Crystals of four elements: calculated Young's modulus and longitudinal speed of sound

For 11 crystals of four elements, the Young's modulus and longitudinal speed of sound were calculated with PET-MAD-S 1.6 using UPET, and the results are collected in the table. The mean atomic mass in the table was not a result of the calculations but followed from the formula of each crystal.

| crystal | Young's modulus (GPa) | longitudinal speed of sound (km/s) | mean atomic mass (u) |
|---|---|---|---|
| Ti2NbCN2 (I4/mmm) | 400 | 8.75 | 38 |
| AlInB2P4 (R3m) | 137 | 6.95 | 36 |
| MgZnHF3 (Cmcm) | 113 | 6.22 | 25 |
| TiWMo2Ge8 (Pm) | 248 | 5.65 | 84 |
| Al2InAsP4 (P3m1) | 73 | 5.58 | 46 |
| Si4Ge5Sn2C (Cm) | 110 | 5.35 | 60 |
| CoCuSeO (R3m) | 103 | 5.15 | 54 |
| Ga8Sb3As2P3 (P3m1) | 95 | 4.72 | 73 |
| KNaPdH4 (I-4m2) | 24 | 3.53 | 25 |
| Hg2Sn2Te3Se (C2/m) | 43 | 2.89 | 138 |
| In3Ag3BiSb (Pm) | 32 | 2.80 | 125 |

Crystals with a higher longitudinal speed of sound mostly had a higher Young's modulus as well. Comparing Al2InAsP4 with CoCuSeO went against the tendency: the longitudinal speed of sound of Al2InAsP4 was higher (5.58 km/s against 5.15 km/s), yet its Young's modulus was lower (73 GPa against 103 GPa). Ti2NbCN2 gave the highest Young's modulus of all the crystals listed (400 GPa), and KNaPdH4 gave the lowest Young's modulus (24 GPa). For TiWMo2Ge8 and Al2InAsP4, the longitudinal speed of sound was almost the same (5.65 km/s and 5.58 km/s), while the Young's modulus was clearly different (248 GPa and 73 GPa).